## Table of formation energy and density across crystals that contain hafnium

This memo covers 8 crystals that contain hafnium. Their formation energy and density come from r2SCAN+SOC calculations run in the unnamed code and are given in the table that follows.

```
crystal     structure  formation energy (eV/atom)  density (g/cm³)
Hf3Ta5N8         Amm2                       -1.44           14.751
Hf2TaN           Cmmm                       -0.85           14.181
HfTa3C4          Pmmm                       -0.85           14.031
HfTaMoC3         Imm2                       -0.61           12.107
ZrHfNbN3         P3m1                       -1.65            9.781
Hf2In5         P4/mbm                       -0.25            9.532
HfIn3N4         Pm-3m                       -0.26            9.421
HfZn3AlGa2       C2/m                       -0.18            7.250
```

Sorting by formation energy and by density gives broadly opposite orders, since crystals with a higher formation energy tend to have a lower density. Hf2TaN and ZrHfNbN3 go against this tendency. The formation energy of Hf2TaN (-0.85 eV/atom) is higher than that of ZrHfNbN3 (-1.65 eV/atom), yet its density (14.181 g/cm³) is higher than the density of ZrHfNbN3 (9.781 g/cm³).